For 12 films that contain hafnium, surface energy, mean nearest-neighbour distance, work function and density of states near the Fermi level as calculated with PBEsol using VASP 6.6.1.

```
crystal           crystal structure    film  surface energy (J/m²)  mean nearest-neighbour distance (Å)  work function (eV)  DOS within 0.2 eV of the Fermi level (states/eV per atom)
HfTiCN(110)                  P4/mmm   8.8 Å                  1.687                                 2.12                3.18                                                      0.239
Hf3C2N(001)                    Immm   4.8 Å                  4.316                                 2.24                3.81                                                      0.623
ZrHfTi2N4(100)               I4/mmm   6.6 Å                  1.504                                 2.12                2.51                                                      0.430
Zr2HfN3(001)                   Immm  14.4 Å                  2.820                                 2.21                2.91                                                      0.373
Hf2CN(010)                     Pmmn   4.5 Å                  2.011                                 2.19                2.52                                                      0.333
HfRu(110)                 CsCl type   6.8 Å                  2.607                                 2.72                4.50                                                      0.641
Hf2NbC3(001)                 I4/mmm  20.4 Å                  1.910                                 2.23                3.66                                                      0.228
Hf2Au(001)                   I4/mmm  11.5 Å                  2.916                                 2.91                4.12                                                      1.383
HfNi4W(100)                    C2/m   3.9 Å                  2.627                                 2.51                4.91                                                      1.210
ZrHfSi2(010)                 Pmc2_1  15.7 Å                  2.537                                 2.56                3.92                                                      0.570
ZrHf2CN2(010)                  Imm2   4.5 Å                  1.882                                 2.19                2.55                                                      0.391
Zr2Hf2CN3(11-20)              P-3m1   4.7 Å                  3.031                                 2.11                3.65                                                      0.721
```

HfNi4W(100) has the largest work function (4.91 eV), and ZrHfTi2N4(100) has the smallest work function (2.51 eV). Mostly, a crystal with a larger work function also has a larger mean nearest-neighbour distance. For Zr2Hf2CN3(11-20) the work function is larger than for Hf2CN(010) (3.65 eV, 2.52 eV), but the mean nearest-neighbour distance is smaller (2.11 Å, 2.19 Å).